**Films with (100) faces that contain sulfur: surface energy, electron affinity and band gap**

The table below lists the calculated surface energy, electron affinity and band gap of 8 films with (100) faces that contain sulfur. All values were obtained with PBEsol in Quantum ESPRESSO 7.5.

| crystal | crystal structure | film | surface energy (J/m²) | electron affinity (eV) | band gap (eV) |
|---|---|---|---|---|---|
| CoSbS(100) | Pmn2_1 | 3.6 Å | 0.902 | 4.571 | 0.3 |
| GaCu2BS4(100) | I-4 | 10.2 Å | 1.107 | 4.551 | 1.0 |
| ZnCd2SeS2(100) | I-4m2 | 8.1 Å | 0.390 | 4.213 | 1.5 |
| CuAgS(100) | Cmcm | 5.9 Å | 0.389 | 3.829 | 1.6 |
| Pb2SeS(100) | Pmn2_1 | 8.6 Å | 0.335 | 3.527 | 1.0 |
| Zn5TeSe2S2(100) | Imm2 | 4.0 Å | 0.337 | 3.338 | 1.9 |
| Sr2MgB2S6(100) | C2/m | 9.7 Å | 0.490 | 2.845 | 1.6 |
| Rb2S3(100) | Cmc2_1 | 7.4 Å | 0.226 | 2.829 | 1.6 |

A larger electron affinity usually goes along with a smaller band gap, although the pattern is not strict. One departure from the rule concerns Zn5TeSe2S2(100) and Rb2S3(100). Although Zn5TeSe2S2(100) has the larger electron affinity (3.338 eV, compared with 2.829 eV), its band gap of 1.9 eV is larger than the 1.6 eV of Rb2S3(100). The largest band gap in the table belongs to Zn5TeSe2S2(100) (1.9 eV), the smallest to CoSbS(100) (0.3 eV).